The minimum direct gap, surface energy, mean nearest-neighbour distance and electron affinity of films with (001) faces

Calculations with PBE in GPAW gave the minimum direct gap, surface energy, mean nearest-neighbour distance and electron affinity of 12 films with (001) faces. These values are collected in the table.

```
crystal       crystal structure    film  minimum direct gap (eV)  surface energy (J/m²)  mean nearest-neighbour distance (Å)  electron affinity (eV)
TiS2(001)                 Fd-3m   9.6 Å                    0.204                  0.350                                 2.34                    5.74
ZnP2O6(001)                C2/c   7.1 Å                    1.986                  0.961                                 1.58                    4.90
TiO2(001)                  C2/m   6.3 Å                    2.788                  0.386                                 1.87                    4.37
ScTaO4(001)                P2/c   5.1 Å                    2.947                  1.147                                 1.91                    3.87
HfSnO4(001)                P2/c   7.9 Å                    2.145                  1.198                                 2.06                    3.80
PbTe(001)             rock salt  13.1 Å                    1.113                  0.139                                 3.08                    3.53
CdAs(001)                  Pbca   4.1 Å                    1.243                  0.347                                 2.56                    3.53
TlBr(001)             rock salt  16.9 Å                    2.423                  0.065                                 3.27                    2.98
HfSiO4(001)              P2_1/c   5.0 Å                    3.328                  0.951                                 1.78                    2.77
SrCaGe(001)                Pnma  18.4 Å                    0.169                  0.609                                 3.10                    2.38
Cs2CdF4(001)             I4/mmm   7.4 Å                    4.601                  0.105                                 2.51                    1.43
LiCl(001)             rock salt  12.9 Å                    5.908                  0.118                                 2.52                    1.23
```

Crystals with a higher surface energy mostly have a smaller mean nearest-neighbour distance. SrCaGe(001) and Cs2CdF4(001) break the tendency. With 0.609 J/m², the surface energy of SrCaGe(001) is higher than the 0.105 J/m² of Cs2CdF4(001). Its mean nearest-neighbour distance, 3.10 Å, is larger than the 2.51 Å of Cs2CdF4(001). 5 crystals in the table contain oxygen. Their mean surface energy is 0.929 J/m². The others average 0.248 J/m². The surface energy ranges from 0.065 J/m² for TlBr(001) to 1.198 J/m² for HfSnO4(001).